### Volumes per atom of crystals that contain tungsten

The volumes per atom of 17 crystals that contain tungsten were calculated with SevenNet-0 in SevenNet, and the results are collected in the following table. The mean atomic mass is included for reference. It is derived from the formula rather than from the calculations. Not all of these crystals are necessarily makeable, and calculations of this kind do not decide the matter. Some exist only on paper.

```
crystal	volume per atom (Å³)	mean atomic mass (u)
WSi3C4 (P3m1)	10.978	40
CrW2O9 (Cmmm)	15.038	47
WTeO6 (R32)	12.816	51
GaCuW2O8 (P2)	11.263	52
VWCN (R3m)	9.767	65
CrWN2 (P-3m1)	9.389	66
WMoC2 (Pmm2)	10.547	76
WP2 (Cmc2_1)	14.990	82
TaW2MoN4 (P3m1)	10.552	88
TaW2MoP4 (Pmm2)	14.883	96
HfCrW2N2 (P4mm)	11.743	104
W2Mo3 (C2/m)	16.077	131
CoNiW8Si2 (P422)	14.498	137
NiW2 (fluorite)	15.837	142
W5Ge3 (P6_3/mcm)	15.697	142
TaW2Mo (Pmmm)	16.525	161
ZrHfW4 (F-43m)	18.650	168
```

A higher mean atomic mass is, for most entries, accompanied by a larger volume per atom. The trend does not hold for TaW2MoN4 and CrW2O9. Although the mean atomic mass of TaW2MoN4, 88 u, is higher than that of CrW2O9, 47 u, the volume per atom of TaW2MoN4 (10.552 Å³) is smaller than that of CrW2O9 (15.038 Å³). For the crystals that contain nitrogen, 4 in number, the volume per atom averages 10.363 Å³. The others average 14.446 Å³. Among these crystals, ZrHfW4 has the largest volume per atom (18.650 Å³) and CrWN2 the smallest volume per atom (9.389 Å³).